Mean nearest-neighbour distance and surface energy for a set of films with (010) faces: calculated values

Calculations with MACE-MPA-0 in MACE 0.3.16 were carried out for 13 films with (010) faces. The table gives the resulting mean nearest-neighbour distance and surface energy.

| crystal | crystal structure | film | mean nearest-neighbour distance (Å) | surface energy (J/m²) |
|---|---|---|---|---|
| Sc2TiSiO7(010) | Cm | 8.8 Å | 1.7877 | 1.27 |
| Si4C(010) | C2/m | 7.0 Å | 1.9725 | 0.96 |
| TaNb3O8(010) | Cmmm | 10.4 Å | 1.9804 | 0.95 |
| NaLiTi2O4(010) | C2/m | 4.4 Å | 2.0021 | 1.20 |
| HfTa2C3(010) | Immm | 6.7 Å | 2.1975 | 2.01 |
| ZrVSe4(010) | Pc | 6.3 Å | 2.4515 | 0.43 |
| Ni2Pt(010) | P2_1/m | 5.3 Å | 2.4537 | 2.12 |
| AlIn4As2P3(010) | Cm | 4.2 Å | 2.4635 | 0.47 |
| ZrIr2MoSi2(010) | Pmc2_1 | 21.7 Å | 2.4739 | 2.35 |
| HfTiSi2(010) | P2_1/m | 9.3 Å | 2.4903 | 1.86 |
| Cu2Pt(010) | P2_1/m | 5.4 Å | 2.5251 | 1.65 |
| Zr2NiPt(010) | P2_1/m | 4.2 Å | 2.5403 | 1.68 |
| CdSb(010) | Pbca | 8.4 Å | 2.8281 | 0.33 |

At the two ends of the range in surface energy are CdSb(010), with 0.33 J/m², and ZrIr2MoSi2(010), with 2.35 J/m². No clear relation between the mean nearest-neighbour distance and the surface energy can be seen in this table. Although the mean nearest-neighbour distance is almost identical for ZrVSe4(010) (2.4515 Å) and ZrIr2MoSi2(010) (2.4739 Å), the surface energy is 0.43 J/m² for the former and 2.35 J/m² for the latter. The mean surface energy is 1.82 J/m² for the 3 crystals that contain platinum and 1.18 J/m² for all other crystals in the table.